## Calculated change in volume per atom and distance to the site's neighbours for point defects in crystals that contain osmium

This table holds calculated values of change in volume per atom and distance to the site's neighbours for 7 point defects in crystals that contain osmium. The calculations used PBEsol and were run in VASP 6.6.1.

| crystal | crystal structure | defect | change in volume (%) | mean distance to neighbours (Å) |
|---|---|---|---|---|
| RbOs2O6 | Fd-3m | Bi-doped, cell of 36 atoms | 3.150 | 2.212 |
| Mg2OsH6 | Fm-3m | Sc-doped, cell of 36 atoms | 0.197 | 2.300 |
| OsSi | R3 | 12.5% Ir, +1% biaxial strain in the (111) plane | 0.279 | 2.430 |
| OsAs2 | Pnnm | Ir-doped, +0.5% biaxial strain in the (010) plane, cell of 24 atoms | -0.041 | 2.487 |
| Os2Si3 | Pbcn | Ge-doped, cell of 40 atoms | 0.379 | 2.665 |
| ZrOs | CsCl type | 25% Co | -1.506 | 2.799 |
| LuOs2 | P6_3/mmc | 8.33% Ta | -0.711 | 3.072 |

At the top of the change in volume per atom range stands Bi-doped RbOs2O6 with 3.150 %. At the bottom stands ZrOs with 25% Co with -1.506 %. As the change in volume per atom grows, the distance to the site's neighbours tends to fall, though not in every case. Compare Ge-doped Os2Si3 and Sc-doped Mg2OsH6: the change in volume per atom is 0.379 % for Ge-doped Os2Si3 and 0.197 % for Sc-doped Mg2OsH6, while the distance to the site's neighbours is 2.665 Å and 2.300 Å. Against the tendency, the distance to the site's neighbours of Ge-doped Os2Si3 is larger.